## Crystals of space group Amm2: bulk modulus and Poisson's ratio

For 18 crystals of space group Amm2 we calculated the bulk modulus and Poisson's ratio with MACE-MPA-0, using MACE 0.3.16. The results are collected in the table below.

```
crystal	bulk modulus (GPa)	Poisson's ratio
Ti2Ta2AlRu5	245	0.3296
FeCoB2	245	0.2450
Sc2ZrRu3P3	203	0.3146
Ni2Pt4Si3	173	0.4029
Ba3LaTaAl3O12	147	0.2652
CuAg6Pt7	141	0.3478
Ti3Al8Mo	131	0.2775
Ga12Co3Ir	102	0.2849
ScTaGe2O6	93	0.3518
ScTaSn2O6	91	0.3482
Sc5HfFeSb2	77	0.2717
Sc3Hf3FeTe2	76	0.2932
La2AlGa3Ni2	75	0.2677
MnFeS2O8	61	0.2980
La2Cd3Pt3	58	0.3543
MgZn3TeS3	56	0.3342
Ga3InSb3As	46	0.2958
GaIn3Sb3P	44	0.3119
```

The Poisson's ratio gives no useful indication of the bulk modulus for the crystals listed here. The highest Poisson's ratio in the table is that of Ni2Pt4Si3 (0.4029), and the lowest is that of FeCoB2 (0.2450).